The table below lists the surface energy and work function of 8 films that contain silver, calculated with PBEsol in GPAW 26.7.0.

| crystal | crystal structure | film | surface energy (J/m²) | work function (eV) |
|---|---|---|---|---|
| CoAgO2(11-20) | P6_3/mmc | 7.1 Å | 1.57 | 4.524 |
| NiCu3Ag2(100) | C2/m | 8.0 Å | 1.50 | 4.462 |
| AgAu4(001) | C2/m | 6.1 Å | 1.16 | 5.080 |
| MgCdAg2(110) | Heusler | 4.7 Å | 0.92 | 4.052 |
| CuAg2Sn(100) | Pmn2_1 | 6.9 Å | 0.86 | 4.564 |
| Cu2AgSn2(100) | C2/m | 7.7 Å | 0.75 | 4.308 |
| LiAg(110) | CsCl type | 8.8 Å | 0.73 | 3.487 |
| Li3Ag(110) | Fm-3m | 11.3 Å | 0.66 | 3.315 |

Crystals with a higher surface energy mostly have a larger work function as well, though not in every case. Compare CoAgO2(11-20) with AgAu4(001). The surface energy of CoAgO2(11-20) is higher (1.57 J/m² against 1.16 J/m²), yet its work function (4.524 eV) is smaller than that of AgAu4(001) (5.080 eV). At the top of the work function range sits AgAu4(001) with 5.080 eV. At the bottom is Li3Ag(110) with 3.315 eV.